### A look at volume per atom, effective hole mass, density and band gap in crystals of space group P-4m2

The table below lists the volume per atom, effective hole mass, density and band gap of 9 crystals of space group P-4m2, all calculated with r2SCAN in the unnamed code. Whether all of these crystals can be made is a question such calculations do not answer, and a few exist only on paper.

| crystal | volume per atom (Å³) | hole mass (mₑ) | density (g/cm³) | band gap (eV) |
|---|---|---|---|---|
| Hf2NiPtGe2 | 17.9 | 0.43 | 11.70 | 0.5 |
| Zr2NiPtGe2 | 18.2 | 0.49 | 8.84 | 0.6 |
| ZrTiCo2As2 | 15.4 | 1.07 | 7.32 | 1.2 |
| HfTiS4 | 19.4 | 0.34 | 5.06 | 0.5 |
| Sc3AgAs2Se2 | 27.9 | 1.02 | 4.10 | 1.3 |
| MgCdSe2 | 27.5 | 0.42 | 4.44 | 2.0 |
| MgZn2PbTe4 | 34.0 | 0.70 | 5.32 | 1.1 |
| LuYNi2Sb2 | 20.6 | 0.22 | 8.38 | 0.3 |
| LiGa3As2Se2 | 23.0 | 0.29 | 4.73 | 1.2 |

Looking at band gap alone, MgCdSe2 leads with 2.0 eV, and LuYNi2Sb2 trails with 0.3 eV. Where the density is higher, the band gap is mostly smaller. Not every pair fits. With a density of 7.32 g/cm³, ZrTiCo2As2 is ahead of HfTiS4 at 5.06 g/cm³, but its band gap of 1.2 eV is larger than the 0.5 eV of HfTiS4. Split the table in two. The 3 crystals that contain selenium average 1.5 eV in band gap, the remainder 0.7 eV.